A table of minimum direct gaps for crystals that contain zinc

Below are 9 crystals that contain zinc with their minimum direct gaps, calculated with DD-RSH-CAM using VASP. The crystal structures were relaxed beforehand with HSE06. The mean atomic mass comes straight from the formula, not from the calculations.

```
crystal   structure  mean atomic mass (u)  minimum direct gap (eV)
ZnSiN2       Pna2_1                    30                     5.89
InGaZnO4        R3m                    45                     4.33
Zn2SeS        P-4m2                    60                     3.32
Zn2TeSe       P-4m2                    84                     2.38
V2Zn2O7        C2/m                    31                     5.63
ZnTe       wurtzite                    96                     2.51
ZnGeO3          R-3                    37                     6.04
Zn2SeO        P-4m2                    56                     2.00
ZnTe         P6_422                    96                     1.32
```

Where the mean atomic mass is higher, the minimum direct gap is usually smaller. The tendency does not hold for ZnTe (wurtzite) and Zn2SeO. With 96 u, ZnTe (wurtzite) has a higher mean atomic mass than Zn2SeO (56 u), while its minimum direct gap, 2.51 eV, is larger than that of Zn2SeO (2.00 eV). The minimum direct gap is largest for ZnGeO3 (6.04 eV) and smallest for ZnTe (P6_422) (1.32 eV). In the table, 3 crystals contain tellurium. Their mean minimum direct gap is 2.07 eV, compared with 4.54 eV for the rest.